### Sheets that contain tin and their band gap, electron affinity and ionisation energy

We calculated the band gap, electron affinity and ionisation energy of 8 sheets that contain tin with MS2 in GPAW. The results are collected in the table below. The structures used here are not relaxed with the same method. They were relaxed earlier with PBEsol.

| crystal | band gap (eV) | electron affinity (eV) | ionisation energy (eV) |
|---|---|---|---|
| SnBr2 | 2.374 | 4.095 | 6.469 |
| SnBi2Te4 | 0.778 | 4.351 | 5.129 |
| GeSnSe4 | 0.464 | 5.451 | 5.915 |
| Hf3SnSe7S | 0.441 | 5.482 | 5.923 |
| SnO | 3.193 | 2.564 | 5.757 |
| ZrSnS4 | 0.677 | 6.169 | 6.846 |
| SnSe | 0.821 | 3.380 | 4.201 |
| CrSnTe3 | 0.303 | 4.659 | 4.962 |

Crystals with a larger electron affinity mostly have a smaller band gap. This is a tendency, not a strict rule. ZrSnS4 and CrSnTe3 do not follow this tendency. ZrSnS4 has the larger electron affinity (6.169 eV against 4.659 eV), but its band gap is larger (0.677 eV against 0.303 eV). Among these crystals, the band gap ranges from 0.303 eV for CrSnTe3 to 3.193 eV for SnO.